# Point defects in crystals that contain tungsten and their calculated gap between filled and empty levels, outward shift of the neighbours and maximum shift of a host atom

What follows is a table of 11 point defects in crystals that contain tungsten together with their gap between filled and empty levels, outward shift of the neighbours and maximum shift of a host atom, each value calculated with GFN1-xTB in tblite.

| crystal | crystal structure | defect | gap between filled and empty levels (eV) | mean outward shift of neighbours (Å) | max. shift of a host atom (Å) |
|---|---|---|---|---|---|
| W4SeS7 | P3m1 | S-on-Se antisite, cell of 48 atoms | 1.369 | 0.0 | 0.02 |
| WSeS | Cm | S-on-Se antisite (site 1 of 4), cell of 24 atoms | 1.524 | 0.0 | 0.02 |
| WMoSeS3 | P3m1 | Mo-on-W antisite, cell of 24 atoms | 1.391 | 0.0 | 0.03 |
| WMoSe2S2 | Pm | Mo-on-W antisite (next to 4 S and 2 Se), cell of 24 atoms | 1.258 | 0.0 | 0.03 |
| WS2 | P6_3/mmc | S vacancy, cell of 23 atoms | 0.269 | −0.1 | 0.07 |
| W3MoS8 | Imm2 | S vacancy (site 2 of 4), cell of 23 atoms | 0.280 | −0.1 | 0.07 |
| WMoS4 | – | S-on-Mo antisite, sheet, cell of 36 atoms | 0.519 | 0.0 | 0.09 |
| WSe2 | P6_3/mmc | Se vacancy, +0.8% biaxial strain in the (0001) plane, cell of 23 atoms | 0.147 | −0.1 | 0.10 |
| W2SeS3 | P3m1 | W vacancy (next to 6 S), cell of 23 atoms | 0.000 | 0.0 | 0.10 |
| WMoSe4 | P-3m1 | Se-on-W antisite, cell of 36 atoms | 0.000 | 0.1 | 0.17 |
| W2Mo2Se7S | Cm | Mo vacancy (site 1 of 2), cell of 23 atoms | 0.429 | 0.0 | 0.67 |

In general, a larger maximum shift of a host atom goes along with a smaller gap between filled and empty levels in these crystals, with some exceptions. A counterexample appears with the Mo vacancy in W2Mo2Se7S and the Se vacancy in WSe2: with 0.67 Å against 0.10 Å, the Mo vacancy in W2Mo2Se7S has the larger maximum shift of a host atom, and still its gap between filled and empty levels is larger, at 0.429 eV compared with 0.147 eV.